For 8 crystals of space group P4mm that contain platinum, the degree of spin polarisation near the Fermi level, volume per atom, net spin moment per atom and density of states near the Fermi level were calculated with PBEsol using VASP 6.6.1. The values are given below. Whether each of these crystals can be made is not settled by calculations like these, and some exist only on paper.

```
crystal      degree of spin polarisation (%)  volume per atom (Å³)  net moment per atom (μB)  DOS within 0.2 eV of the Fermi level (states/eV per atom)
Fe3NiPdPt                                 71                 12.72                     1.658                                                      1.035
Fe3NiPt                                   42                 12.00                     1.794                                                      0.866
Mn2Ni3Pt3                                 17                 12.75                     1.142                                                      1.012
TiFeNiPt                                  63                 13.14                     0.650                                                      0.812
Al3CoPtRu                                  5                 12.91                     0.040                                                      0.344
MnFe2Ni5Pt2                               37                 11.86                     1.200                                                      1.292
MnFe2Co5Pt2                               17                 11.74                     1.690                                                      0.982
ZnCo3PdPt3                                64                 13.12                     0.836                                                      1.010
```

Of all entries, TiFeNiPt has the largest volume per atom, at 13.14 Å³, while MnFe2Co5Pt2 has the smallest volume per atom, at 11.74 Å³. A larger net spin moment per atom mostly goes together with a smaller volume per atom in this table.

A counterexample is given by Fe3NiPdPt and MnFe2Ni5Pt2. Although Fe3NiPdPt has the larger net spin moment per atom (1.658 μB against 1.200 μB), a larger volume per atom is obtained for it (12.72 Å³ against 11.86 Å³). When only the 3 crystals that contain manganese are considered, the mean volume per atom is 12.12 Å³. The rest average 12.78 Å³.